Listed below are 11 point defects in crystals that contain nitrogen together with their change in volume per atom and distance to the site's neighbours. These quantities were computed with PET-OMat-S, and the calculations were run in UPET 0.3.1.

```
crystal	crystal structure	defect	change in volume (%)	mean distance to neighbours (Å)
TiNb5C3N3	Cm	11.1% O	0.18	2.37
Ta2NbN3	Amm2	6.67% O	0.26	2.27
WMo3N4	P-3m1	Ta-doped, cell of 32 atoms	0.45	2.23
TiNbCN	P3m1	11.1% B	0.60	2.27
AlIn3N4	Pm	C-doped, cell of 32 atoms	0.78	2.10
Ti3N2O3	Cm	8.33% Nb	1.25	2.06
Y2Nb2SeSN4	P-6m2	25% C	1.37	2.15
MoN	P6_3/mmc	Ce-doped, cell of 32 atoms	2.86	2.36
ZrTi4N5	C2/m	Pb-doped, cell of 30 atoms	4.81	2.41
GaAlN2	P-4m2	Si-doped, cell of 32 atoms	5.31	2.26
Nb4N5	I4/m	20% P	11.52	2.45
```

- The values given here reveal no systematic dependence of the change in volume per atom on the distance to the site's neighbours.
- The distance to the site's neighbours ranges from 2.06 Å for Ti3N2O3 with 8.33% Nb to 2.45 Å for Nb4N5 with 20% P.
- With distances to the site's neighbours of 2.27 Å and 2.26 Å, Ta2NbN3 with 6.67% O and Si-doped GaAlN2 are nearly alike in this respect. Their changes in volume per atom, however, are 0.26 % and 5.31 % respectively.